For 8 crystals of space group P6_3/mmc, the effective electron mass, Grüneisen parameter and basal-plane thermal expansion coefficient at 300 K were calculated with PBEsol, using VASP 6.6.1, and the results are collected in the following table.

| crystal | electron mass (mₑ) | Grüneisen parameter at 300 K | basal-plane thermal expansion coefficient at 300 K (×10⁻⁶/K) |
|---|---|---|---|
| LiNbO2 | 1.7 | 1.585 | 7.66 |
| K3Sb | 0.1 | 1.202 | 31.11 |
| AlAgO2 | 0.5 | 1.303 | 9.01 |
| C | 0.4 | 0.746 | 0.98 |
| BaLiBi | 0.3 | 1.022 | 24.48 |
| GaAgO2 | 0.3 | 1.310 | 10.22 |
| KNbO2 | 0.7 | 1.550 | 7.04 |
| Li3Sb | 0.3 | 0.846 | 20.90 |

The basal-plane thermal expansion coefficient at 300 K and the effective electron mass move in opposite directions in most cases, though not in every pair of crystals. LiNbO2 departs from this tendency. Its basal-plane thermal expansion coefficient at 300 K is larger than that of C (7.66 ×10⁻⁶/K against 0.98 ×10⁻⁶/K), yet its effective electron mass is larger (1.7 mₑ against 0.4 mₑ).